### Computed values of band gap and mean nearest-neighbour distance in sheets that contain gallium

This table covers 14 sheets that contain gallium. For each crystal it gives band gap and mean nearest-neighbour distance. The values come from PBEsol calculations run in GPAW.

| crystal | band gap (eV) | mean nearest-neighbour distance (Å) |
|---|---|---|
| Ga2FeS4 | 0.000 | 2.29 |
| GaIn2Sb3Te3Se6 | 0.428 | 2.77 |
| Ga6Te4SeS | 1.623 | 2.49 |
| NaGaSeS | 0.000 | 2.58 |
| Ga8Te3SeS4 | 1.672 | 2.42 |
| AlGa2Sb3Se9 | 0.499 | 2.64 |
| LiGaSeS | 0.486 | 2.40 |
| Ga3Se2S | 2.190 | 2.41 |
| Ga6Te2Se3S | 1.944 | 2.45 |
| GaIn2As3Te3Se6 | 0.503 | 2.68 |
| GaIn2Bi3Te3Se6 | 0.694 | 2.81 |
| Na2AlGaTe2Se2 | 0.000 | 2.61 |
| Ga2TeSe2 | 0.000 | 2.61 |
| GaAs | 0.000 | 2.35 |

In this table, the mean nearest-neighbour distance and the band gap show no clear relation. The 7 crystals that contain sulfur have a mean band gap of 1.131 eV. The other crystals have a mean band gap of 0.303 eV.